This page collects 10 crystals that contain aluminium together with their mean nearest-neighbour distance and formation energy, which we calculated with PBEsol using VASP. The mean atomic mass is included for reference and is fixed by the formula, not by any calculation.

```json
[
  {"crystal": "Al4AsP3O16", "structure": "I-4", "mean atomic mass (u)": 22.16, "mean nearest-neighbour distance (Å)": 1.60, "formation energy (eV/atom)": -2.55},
  {"crystal": "AlGa4N5", "structure": "Imm2", "mean atomic mass (u)": 37.59, "mean nearest-neighbour distance (Å)": 1.92, "formation energy (eV/atom)": -0.79},
  {"crystal": "TiAl4CoNi2", "structure": "Pm", "mean atomic mass (u)": 41.51, "mean nearest-neighbour distance (Å)": 2.41, "formation energy (eV/atom)": -0.31},
  {"crystal": "Al3Cu2", "structure": "R-3m", "mean atomic mass (u)": 41.61, "mean nearest-neighbour distance (Å)": 2.56, "formation energy (eV/atom)": -0.10},
  {"crystal": "Al2CdS4", "structure": "I-4", "mean atomic mass (u)": 42.09, "mean nearest-neighbour distance (Å)": 2.30, "formation energy (eV/atom)": -0.97},
  {"crystal": "Al3Ga2In3N8", "structure": "P3m1", "mean atomic mass (u)": 42.31, "mean nearest-neighbour distance (Å)": 1.96, "formation energy (eV/atom)": -0.64},
  {"crystal": "AlCo2Rh", "structure": "Immm", "mean atomic mass (u)": 61.94, "mean nearest-neighbour distance (Å)": 2.47, "formation energy (eV/atom)": -0.29},
  {"crystal": "Nb6AlP", "structure": "Pm-3", "mean atomic mass (u)": 76.92, "mean nearest-neighbour distance (Å)": 2.58, "formation energy (eV/atom)": -0.35},
  {"crystal": "AlIn4As5", "structure": "Cm", "mean atomic mass (u)": 86.09, "mean nearest-neighbour distance (Å)": 2.56, "formation energy (eV/atom)": -0.24},
  {"crystal": "AlCuTe2", "structure": "R3m", "mean atomic mass (u)": 86.43, "mean nearest-neighbour distance (Å)": 2.55, "formation energy (eV/atom)": -0.23}
]
```

Sorting the table by formation energy shows the mean nearest-neighbour distance mostly rising with it, so crystals with a higher formation energy usually have a larger mean nearest-neighbour distance. One exception to this is AlCuTe2, which has a higher formation energy than Nb6AlP (-0.23 eV/atom against -0.35 eV/atom), yet its mean nearest-neighbour distance of 2.55 Å is smaller than the 2.58 Å of Nb6AlP.

Calculations of this kind do not tell us whether all of these crystals can actually be made, and some of them exist only on paper.